**Computed density and mean nearest-neighbour distance of selected crystals that contain silver**

This table holds calculated density and mean nearest-neighbour distance for 10 crystals that contain silver. The calculations were done in the unnamed plane-wave code at the r2SCAN+SOC level. Unlike the other columns, the mean atomic mass is taken from the formula, not from the calculations.

\begin{tabular}{lrrrr}
\hline
crystal & structure & mean atomic mass (u) & density (g/cm³) & mean nearest-neighbour distance (Å) \\
\hline
KAgPdBr4 & Pmmm & 81.86 & 4.545 & 2.679 \\
MgCuAgSiSe4 & I-4 & 67.46 & 4.775 & 2.393 \\
AgBSe2 & I-42d & 69.16 & 6.010 & 2.230 \\
TlAgSe2 & I-42d & 117.55 & 6.708 & 2.652 \\
Cu5Ag & P4/mmm & 70.93 & 9.457 & 2.526 \\
Ag3Sn & Pmmn & 110.58 & 9.768 & 2.953 \\
InAg6Sn & P-6m2 & 110.09 & 9.844 & 2.940 \\
AgRu2W & Heusler & 123.46 & 13.775 & 2.684 \\
Ta3AgPtW3 & Pmmm & 174.66 & 17.476 & 2.771 \\
AgPt5 & P4/mmm & 180.54 & 19.244 & 2.780 \\
\hline
\end{tabular}

No crystal in the table exceeds the density of AgPt5, which is 19.244 g/cm³, and none falls below that of KAgPdBr4, which is 4.545 g/cm³. As a rule, the mean atomic mass is higher where the density is higher, though the rule is not strict. One exception is AgBSe2. Its density is higher than that of KAgPdBr4 (6.010 g/cm³ against 4.545 g/cm³), and still its mean atomic mass, at 69.16 u, is lower than that of KAgPdBr4, at 81.86 u. Although the atoms of KAgPdBr4 are heavier than those of AgBSe2, KAgPdBr4 is the less dense crystal. This is explained by the space its atoms occupy: the volume per atom is 29.905 Å³ for KAgPdBr4 and 19.109 Å³ for AgBSe2. Since density is mean atomic mass over volume per atom, the larger volume outweighs the heavier atoms. We also find the tendency broken for InAg6Sn relative to TlAgSe2. Even though the density of InAg6Sn is higher (9.844 g/cm³, against 6.708 g/cm³ for TlAgSe2), the computed mean atomic mass of InAg6Sn, 110.09 u, is lower than the 117.55 u obtained for TlAgSe2. The volume per atom of TlAgSe2 is 29.097 Å³, that of InAg6Sn only 18.571 Å³. This difference accounts for the lower density of TlAgSe2, despite its heavier atoms, because density is the mean atomic mass divided by the volume per atom. Averaged over the 3 crystals that contain selenium, the density is 5.831 g/cm³. The remaining crystals give a mean of 12.016 g/cm³.